Each of the 10 crystals with the rutile structure in the table was calculated with PBE+D3(BJ) in VASP 6.6.1, and the rows give the resulting volume per atom and lattice parameter c.

| crystal | volume per atom (Å³) | c (Å) |
|---|---|---|
| ZnF2 | 12.002 | 3.179 |
| CaBr2 | 33.070 | 4.350 |
| AgF2 | 14.935 | 3.553 |
| SiO2 | 7.903 | 2.685 |
| TaS2 | 19.775 | 3.321 |
| SiS2 | 17.001 | 3.334 |
| SiSe2 | 20.834 | 3.615 |
| SnO2 | 12.411 | 3.234 |
| SnS2 | 23.348 | 3.801 |
| WO2 | 11.171 | 2.695 |

- No crystal here exceeds CaBr2 in lattice parameter c, which reaches 4.350 Å, and none falls below SiO2, which comes to 2.685 Å.
- Crystals with a larger lattice parameter c tend to have a larger volume per atom as well.
- Compare AgF2 with TaS2: although AgF2 has the larger lattice parameter c, 3.553 Å as opposed to 3.321 Å, its volume per atom (14.935 Å³) is smaller than that of TaS2 (19.775 Å³).
- A mean lattice parameter c of 2.871 Å is found for the 3 crystals that contain oxygen, compared with 3.593 Å for all others.
- Moving one element down its group gives the series SiO2 2.685 Å, SiS2 3.334 Å, SiSe2 3.615 Å, and the lattice parameter c rises throughout.